# Crystals of two elements: density of states near the Fermi level, formation energy and Debye temperature

Listed here are 11 crystals of two elements together with their density of states near the Fermi level, formation energy and Debye temperature, each obtained from a PBE calculation in Quantum ESPRESSO.

| crystal | DOS within 0.2 eV of the Fermi level (states/eV per atom) | formation energy (eV/atom) | elastic Debye temperature (K) |
|---|---|---|---|
| ZrH2 (I4/mmm) | 0.21 | -0.5890 | 370.1 |
| PtSi (Pnma) | 0.25 | -0.6651 | 319.2 |
| LiHg (CsCl type) | 0.31 | -0.3822 | 168.9 |
| ZrZn3 (Fm-3m) | 0.33 | -0.1479 | 262.0 |
| LiPt (CsCl type) | 0.36 | -0.4864 | 270.5 |
| InPd (CsCl type) | 0.38 | -0.4933 | 214.2 |
| CaPd (CsCl type) | 0.41 | -0.6589 | 231.9 |
| NbRh3 (Cu3Au type) | 0.59 | -0.5347 | 488.8 |
| YCu (CsCl type) | 0.60 | -0.2531 | 294.5 |
| TaW (CsCl type) | 0.74 | -0.0936 | 267.3 |
| TaRu3 (Cu3Au type) | 1.15 | -0.1832 | 420.1 |

- No clear connection between the density of states near the Fermi level and the Debye temperature can be seen among these crystals.
- NbRh3 and YCu have nearly the same density of states near the Fermi level, 0.59 states/eV per atom and 0.60 states/eV per atom, but clearly different Debye temperatures, 488.8 K and 294.5 K.
- The Debye temperature is highest for NbRh3 and lowest for LiHg, with values of 488.8 K and 168.9 K.